PBEsol calculations in VASP give the longitudinal speed of sound, bulk modulus and Young's modulus of the 14 crystals of space group Pmmn listed here.

| crystal | longitudinal speed of sound (km/s) | bulk modulus (GPa) | Young's modulus (GPa) |
|---|---|---|---|
| PtRu5 | 6.36 | 339 | 454.51 |
| Zr2CN | 8.38 | 252 | 439.53 |
| ScAlN2 | 10.32 | 231 | 397.79 |
| ScInN2 | 7.27 | 194 | 286.44 |
| RuC2 | 6.57 | 194 | 249.20 |
| CuIr | 4.76 | 245 | 248.34 |
| Ru3Sb | 5.52 | 260 | 210.62 |
| CoCu | 5.65 | 193 | 209.70 |
| AlNi | 6.59 | 166 | 184.34 |
| PdSi | 5.55 | 175 | 145.69 |
| AlCu | 5.76 | 121 | 132.99 |
| MgPbS2 | 4.39 | 65 | 83.80 |
| Pb2SeS | 3.49 | 57 | 78.90 |
| Na4SeS | 4.66 | 28 | 41.94 |

As a rule, where the Young's modulus is higher, the longitudinal speed of sound is higher too. Compare CuIr with AlCu: Young's modulus 248.34 GPa against 132.99 GPa, longitudinal speed of sound 4.76 km/s against 5.76 km/s. The Young's modulus of CuIr is higher, and still its longitudinal speed of sound is lower.

The 3 crystals that contain nitrogen have a mean longitudinal speed of sound of 8.66 km/s, the others one of 5.39 km/s. ScAlN2 has the highest longitudinal speed of sound, 10.32 km/s, and Pb2SeS the lowest, 3.49 km/s.